The table lists isotopically pure lattice thermal conductivity at 300 K, band gap and minimum optical phonon frequency for 6 crystals that contain gallium. All values were calculated with r2SCAN in the unnamed code.

| crystal | lattice thermal conductivity at 300 K, single isotopes (W/(m K)) | band gap (eV) | min. optical phonon at Γ (cm⁻¹) |
|---|---|---|---|
| Ga5Sb3P2 (R3m) | 18 | 0.0 | 38 |
| Ga3B2Sb5 (R3m) | 21 | 0.0 | 38 |
| GaIn4As2P3 (Imm2) | 21 | 0.6 | 47 |
| Al5GaP6 (P3m1) | 56 | 1.8 | 61 |
| AlGaIn2P4 (P-4m2) | 39 | 1.7 | 66 |
| Ga3InAs4 (P-43m) | 24 | 0.6 | 67 |

As a rule, the band gap is larger in crystals whose isotopically pure lattice thermal conductivity at 300 K is higher.